For 11 gadolinium-doped crystals, the change in volume per atom, distance to the site's neighbours and maximum atomic spin moment were calculated with PBEsol, using VASP, and are collected in the table below.

| crystal | crystal structure | defect | change in volume (%) | mean distance to neighbours (Å) | max. spin moment of an atom (μB) |
|---|---|---|---|---|---|
| LaCo2Ge2 | I4/mmm | Gd-doped, cell of 25 atoms | −1.40 | 3.18 | 6.80 |
| YOs2 | P6_3/mmc | Gd-doped, cell of 36 atoms | 0.08 | 3.14 | 6.79 |
| ScIr2 | cubic Laves | Gd-doped, cell of 24 atoms | 1.06 | 3.12 | 6.78 |
| Ag | fcc | Gd-doped, cell of 27 atoms | 2.50 | 2.94 | 6.80 |
| InCuSe2 | I-42d | Gd-doped, cell of 32 atoms | 1.00 | 2.74 | 6.78 |
| SrTiO3 | I4/mcm | Gd-doped, cell of 40 atoms | −0.63 | 2.68 | 6.55 |
| HfN | rock salt | Gd-doped, cell of 32 atoms | 1.53 | 2.33 | 6.67 |
| Bi2SeO2 | I4/mmm | Gd-doped, cell of 25 atoms | −0.43 | 2.30 | 6.78 |
| HfO2 | P4_2/nmc | Gd-doped, cell of 24 atoms | 2.53 | 2.29 | 6.67 |
| Ga2O3 | R-3c | Gd-doped, cell of 40 atoms | 3.01 | 2.25 | 6.77 |
| BaTiO3 | R3m | Gd-doped, cell of 35 atoms | 4.58 | 2.22 | 6.72 |

The distance to the site's neighbours mostly follows the maximum atomic spin moment: crystals with a larger maximum atomic spin moment generally show a larger distance to the site's neighbours. Not every pair follows the tendency. Gd-doped Ga2O3 has the larger maximum atomic spin moment (6.77 μB, compared with 6.55 μB for Gd-doped SrTiO3), yet its distance to the site's neighbours is smaller (2.25 Å, compared with 2.68 Å).

Compare Gd-doped YOs2 and Gd-doped Bi2SeO2. With a maximum atomic spin moment of 6.79 μB and 6.78 μB, they are almost alike in this respect, yet the distance to the site's neighbours is 3.14 Å for Gd-doped YOs2 and 2.30 Å for Gd-doped Bi2SeO2. A mean maximum atomic spin moment of 6.70 μB is found for the 5 crystals that contain oxygen, against 6.77 μB for the remaining ones.